### A table of shear modulus, elastic constant C11 and minimum optical phonon frequency for crystals of space group P3m1

For 10 crystals of space group P3m1, the shear modulus, elastic constant C11 and minimum optical phonon frequency were calculated with MACE-MPA-0 using MACE 0.3.16, and the results are collected in the following table.

\begin{tabular}{lrrr}
\hline
crystal & shear modulus (GPa) & C11 (GPa) & min. optical phonon at Γ (cm⁻¹) \\
\hline
TaW2Mo3C6 & 164 & 627.4 & 54.59 \\
Co3Ir2Ru & 133 & 527.1 & 70.84 \\
CoNi2Ru & 103 & 376.8 & 105.21 \\
NiCu2Ir & 72 & 329.0 & 34.74 \\
Al2Ga2PN3 & 71 & 222.7 & 82.66 \\
NbCo2Cu & 42 & 210.8 & 71.79 \\
ZnSiCS & 49 & 168.4 & 110.45 \\
InAuPd2Sn & 23 & 118.2 & 49.32 \\
KLaZnH6 & 34 & 98.0 & 113.22 \\
Zn5HgSe3S3 & 26 & 97.8 & 26.98 \\
\hline
\end{tabular}

- TaW2Mo3C6 has the highest elastic constant C11 in the table, 627.4 GPa, and Zn5HgSe3S3 the lowest elastic constant C11, 97.8 GPa.
- Where the shear modulus is higher, the elastic constant C11 is mostly higher too.
- Against this trend, ZnSiCS has a higher shear modulus than NbCo2Cu (49 GPa and 42 GPa), but an elastic constant C11 that is lower, 168.4 GPa as opposed to 210.8 GPa.